For each of 19 point defects in crystals that contain oxygen, the table gives the defect formation energy and outward shift of the neighbours as calculated with SevenNet-0 in SevenNet.

```
crystal    crystal structure                                                                 defect  defect formation energy (eV)  mean outward shift of neighbours (Å)
SiO2                      P1                              O vacancy (site 3 of 8), cell of 23 atoms                         5.786                                -0.249
ZnO                 P4_2/mnm     O vacancy, +3% biaxial strain in the (001) plane, cell of 31 atoms                         4.459                                -0.205
BaZnBO3F                 P-6                                            B vacancy, cell of 27 atoms                         9.130                                -0.185
ZnGa2O4               spinel                                    Ga-on-Zn antisite, cell of 28 atoms                         0.391                                -0.071
LiAl5O8                 Pmna                              O vacancy (site 2 of 3), cell of 27 atoms                         7.737                                -0.071
Si3GeO8                 Cmmm                              O vacancy (site 2 of 3), cell of 23 atoms                         5.600                                -0.038
Li2ZnSeO              P4/mmm                                    Zn-on-Li antisite, cell of 40 atoms                         1.760                                -0.007
MgIr2O4               spinel                                    Mg-on-Ir antisite, cell of 28 atoms                        -6.304                                 0.007
AlGa2InO6                 R3                                    Ga-on-Al antisite, cell of 40 atoms                         2.877                                 0.057
SiGeO4               P-42_1m                                    Ge-on-Si antisite, cell of 24 atoms                         3.061                                 0.070
KBa2Nb3O9              P-3m1                              O vacancy (site 1 of 2), cell of 29 atoms                         5.624                                 0.117
Mg2ZnO3                P-3m1                             Mg vacancy (site 1 of 3), cell of 47 atoms                         6.709                                 0.123
AlInO3                   R32                                           In vacancy, cell of 39 atoms                         6.577                                 0.131
ZnCdO2                    Cm  Cd vacancy, +3% biaxial strain in the (10-10) plane, cell of 35 atoms                         4.156                                 0.180
Li2IrReO6                R-3                                           Re vacancy, cell of 39 atoms                         6.150                                 0.181
LiSiNO                Pca2_1                                    Li-on-Si antisite, cell of 32 atoms                         7.881                                 0.211
MgTa2O6             P4_2/mnm                              O vacancy (site 2 of 2), cell of 35 atoms                         5.797                                 0.213
ZnCdRh4O8              F-43m                                           Rh vacancy, cell of 27 atoms                         1.470                                 0.226
Ti3NbO8                 P2/m                              O vacancy (site 3 of 4), cell of 23 atoms                         4.924                                 0.235
```

The outward shift of the neighbours is largest for the O vacancy in Ti3NbO8 (0.235 Å) and smallest for the O vacancy in SiO2 (-0.249 Å). I see no clear connection between the outward shift of the neighbours and the defect formation energy of these crystals. The defects are neutral, and their energies are for atoms exchanged with the pure elements.